**Crystals of four elements: band gaps**

We calculated the band gaps of 13 crystals of four elements. The method was LDA+U. The calculations ran in VASP 6.6.1. The atomic positions and cells had already been relaxed with r2SCAN. The mean atomic mass is not a result of the calculations. It follows from the formula.

| crystal | band gap (eV) | mean atomic mass (u) |
|---|---|---|
| ZrHfSn2O8 (P422) | 2.90 | 52.93 |
| Cs2V2I3Br3 (P-6m2) | 2.69 | 98.81 |
| Mg2GeSnO6 (C2/m) | 2.41 | 33.59 |
| HfSiGe2O8 (C2/m) | 2.41 | 39.99 |
| MgZnTeSe (Cc) | 1.72 | 74.06 |
| Lu4Cu4Se7S (Imm2) | 1.69 | 96.18 |
| Al4Cu4Se7S (Imm2) | 1.23 | 59.19 |
| InCuSeS (I2_12_12_1) | 0.32 | 72.35 |
| CaZrNi2Sb2 (R3m) | 0.00 | 82.03 |
| Sr2FeWO6 (Fm-3m) | 0.00 | 51.09 |
| SrCaTa2O6 (Imm2) | 0.00 | 58.56 |
| SrLaCuO4 (Cmmm) | 0.00 | 50.58 |
| Ba2LaCu3O7 (Pmmm) | 0.00 | 55.09 |

Compare the mean atomic mass with the band gap. No clear pattern appears. Averaged over the 3 crystals that contain strontium, the band gap is 0.00 eV. Averaged over the others, it is 1.54 eV. Al4Cu4Se7S and SrCaTa2O6 have nearly the same mean atomic mass: 59.19 u and 58.56 u. Their band gaps differ clearly: 1.23 eV and 0.00 eV.